### Formation energy, mean nearest-neighbour distance and density across crystals that contain cobalt

Unnamed-code calculations with r2SCAN+rVV10 gave the formation energy, mean nearest-neighbour distance and density of the 11 crystals that contain cobalt set out in the table. No calculation was needed for the mean atomic mass, which is fixed by the formula.

```
crystal      structure  formation energy (eV/atom)  mean nearest-neighbour distance (Å)  mean atomic mass (u)  density (g/cm³)
CoSn2           I4/mcm                        0.05                                2.703                    99             9.22
Nb3Co            Pm-3n                       -0.01                                2.596                    84             8.75
CoRh           WC type                        0.01                                2.573                    81            10.80
CoPd5C2             C2                        0.21                                1.964                    77            10.34
Ti3Co7Mo3          R3m                       -0.05                                2.457                    65             8.71
ZnCd2Co6Si3       Cmmm                       -0.15                                2.397                    61             8.57
Zn2CdCo6Si3       Cmmm                       -0.20                                2.371                    57             8.36
CoNiPdWSi8         R3m                       -0.19                                2.347                    53             6.20
Co2PdRuSi8        Pmmm                       -0.35                                2.318                    46             5.55
CoMoTeO6      P2_12_12                       -1.60                                1.849                    42             5.47
Co2NiRuSi8        Pmmm                       -0.39                                2.312                    42             5.30
```

For formation energy, the extremes are CoPd5C2 at 0.21 eV/atom and CoMoTeO6 at -1.60 eV/atom, the former being the highest and the latter the lowest in the set. Where the density is higher, the formation energy is mostly higher as well, though not in every case. It does not hold for CoRh against CoSn2: density 10.80 g/cm³ against 9.22 g/cm³, but formation energy 0.01 eV/atom against 0.05 eV/atom, so the formation energy of CoRh is lower.

A caution: some of these crystals exist only on paper, and calculations like these cannot show whether they can be made.